Crystals of space group Pm: calculated maximum zone-centre phonon frequency without LO shift, longitudinal speed of sound, Young's modulus and minimum optical phonon frequency

Using PBE as implemented in the unnamed plane-wave code, we computed the maximum zone-centre phonon frequency without LO shift, longitudinal speed of sound, Young's modulus and minimum optical phonon frequency of 13 crystals of space group Pm. The table below summarizes these values.

| crystal | max. phonon at Γ, no LO shift (cm⁻¹) | longitudinal speed of sound (km/s) | Young's modulus (GPa) | min. optical phonon at Γ (cm⁻¹) |
|---|---|---|---|---|
| Al3SbAs2 | 359.82 | 5.297 | 88.7 | 51.3 |
| AlInBiAs | 303.20 | 3.558 | 55.7 | 29.5 |
| AlGa2SbAs2 | 343.93 | 4.651 | 87.0 | 45.0 |
| Si7SnC8 | 895.73 | 10.417 | 383.0 | 120.8 |
| Hf5GeN8 | 851.95 | 4.698 | 120.2 | 74.6 |
| Al4SbAsP2 | 407.47 | 6.106 | 98.7 | 57.5 |
| Si4GePbN8 | 970.84 | 7.125 | 187.4 | 56.5 |
| V3Bi3N8 | 911.81 | 3.422 | 57.5 | 45.0 |
| Si5GeN8 | 1016.60 | 10.271 | 285.8 | 152.5 |
| KNaH2S2 | 2570.42 | 3.209 | 13.7 | 46.4 |
| HfSi4GeN8 | 1043.16 | 7.632 | 165.7 | 73.8 |
| AlGa2As2N | 527.22 | 5.382 | 115.2 | 60.8 |
| AlGa2As2P | 401.15 | 5.449 | 107.4 | 60.7 |

The values of the longitudinal speed of sound span from 3.209 km/s, found for KNaH2S2, to 10.417 km/s, found for Si7SnC8. In general, the longitudinal speed of sound is higher where the Young's modulus is higher, although the trend is not strict.

An exception is Hf5GeN8: its Young's modulus is higher than that of Al4SbAsP2 (120.2 GPa against 98.7 GPa), yet its longitudinal speed of sound is lower (4.698 km/s against 6.106 km/s). For the 4 crystals that contain silicon, the mean longitudinal speed of sound comes to 8.861 km/s, against 4.641 km/s for all others.